# Data for crystals that contain phosphorus: volume per atom, Young's modulus and elastic constant C12

The table lists the volume per atom, Young's modulus and elastic constant C12 of 8 crystals that contain phosphorus, calculated with PET-OMAD-S in UPET.

```
crystal	structure	volume per atom (Å³)	Young's modulus (GPa)	C12 (GPa)
RbBa2PCl2	P-6m2	34.490	37	21
AlIn4P5	I-4	24.286	83	47
Na3PSe4	P-42_1c	23.665	27	14
In2AuP3	P3m1	23.612	46	60
Al2In3P5	I-4m2	23.297	89	34
AlGa2AsP2	P3m1	21.044	105	48
Ga5InP6	P3m1	20.973	102	53
GaB2PN2	P3m1	9.674	282	160
```

Crystals with a higher Young's modulus tend to have a smaller volume per atom. A deviation: RbBa2PCl2 has Young's modulus 37 GPa and volume per atom 34.490 Å³, while Na3PSe4 has Young's modulus 27 GPa and volume per atom 23.665 Å³. Although the Young's modulus of RbBa2PCl2 is higher, its volume per atom is larger. Mean Young's modulus: 163 GPa for the 3 crystals that contain gallium, 56 GPa for the rest.